# Crystals of space group P-62m, calculated density, volume per atom and formation energy

Below are density, volume per atom and formation energy of 14 crystals of space group P-62m. We calculated them with MACE 0.3.16 at the MACE-MPA-0 level. The mean atomic mass is not a calculated result. It follows from the formula.

| crystal | density (g/cm³) | volume per atom (Å³) | mean atomic mass (u) | formation energy (eV/atom) |
|---|---|---|---|---|
| CoMoB | 8.99 | 10.204 | 55.23 | -0.3959 |
| Ta2CrN3 | 11.74 | 10.744 | 75.99 | -0.7649 |
| Ta2WN3 | 14.83 | 10.970 | 97.96 | -0.7939 |
| Ta2MoN3 | 12.58 | 10.994 | 83.31 | -0.7764 |
| Ti2W3SiC6 | 8.81 | 11.733 | 62.28 | -0.0554 |
| Ni6Sn2C | 8.93 | 12.436 | 66.84 | 0.0506 |
| PdPtSi | 12.38 | 14.740 | 109.86 | -0.7058 |
| TiCdNi | 7.71 | 15.730 | 72.99 | -0.0926 |
| CaCd5O6 | 5.97 | 16.172 | 58.18 | -1.4684 |
| Zr3VRu3Si2 | 7.69 | 16.407 | 76.00 | -0.7312 |
| Zr3Al3Cu2Rh | 6.28 | 17.174 | 64.96 | -0.5989 |
| Zr6FeTe2 | 7.49 | 21.159 | 95.38 | -0.5387 |
| Sc6NiTe2 | 4.94 | 21.808 | 64.85 | -0.6890 |
| Sc12MnCoTe4 | 4.88 | 22.002 | 64.65 | -0.6504 |

The highest density in the table belongs to Ta2WN3, at 14.83 g/cm³. The lowest belongs to Sc12MnCoTe4, at 4.88 g/cm³. A larger volume per atom mostly goes with a lower density here. Ta2MoN3 and CoMoB go against this tendency. Ta2MoN3 has the larger volume per atom (10.994 Å³ against 10.204 Å³), but its density is higher (12.58 g/cm³ against 8.99 g/cm³). CoMoB packs its atoms into less space than Ta2MoN3 does. It is still the less dense of the two. The atoms of Ta2MoN3 average 83.31 u, compared with 55.23 u for CoMoB. The heavier atoms are the whole reason Ta2MoN3 is denser. Among the entries, 3 contain nitrogen. Their density averages 13.05 g/cm³, while the other crystals average 7.64 g/cm³.